Below you will find 12 crystals of two elements, together with their band gaps. These numbers were calculated using PySCF and HSE06. A separate method, LDA, was used to relax the crystal structures before these calculations were run. The mean atomic mass is fixed by the formula alone, so it does not depend on the calculations.

```
crystal             band gap (eV)  mean atomic mass (u)
Cu2Se (Pn-3m)               2.522                 68.69
AlP (zinc blende)           2.321                 28.98
Si3Ge (R-3m)                0.974                 39.22
SiGe3 (P3m1)                0.815                 61.49
PbTe (rock salt)            1.010                167.40
InSb (zinc blende)          0.393                118.29
GeO2 (Fd-3m)                4.808                 34.88
SiSn (R-3m)                 0.974                 73.40
LiF (zinc blende)          10.319                 12.97
BP (zinc blende)            2.062                 20.89
LiF (rock salt)            12.183                 12.97
Cu2O (Pn-3m)                1.784                 47.70
```

The largest band gap in this table is that of LiF (rock salt), 12.183 eV, while the smallest is that of InSb, 0.393 eV. There is a tendency here: the larger the band gap, the lower the mean atomic mass. It does not hold for every pair. Compared with Si3Ge, Cu2Se has the larger band gap (2.522 eV against 0.974 eV), yet its mean atomic mass of 68.69 u is higher than the 39.22 u of Si3Ge. Comparing PbTe with SiGe3 gives another counter-example. Of the two, PbTe has the larger band gap, 1.010 eV rather than 0.815 eV, and yet the mean atomic mass of PbTe, 167.40 u, is higher than the 61.49 u found for SiGe3.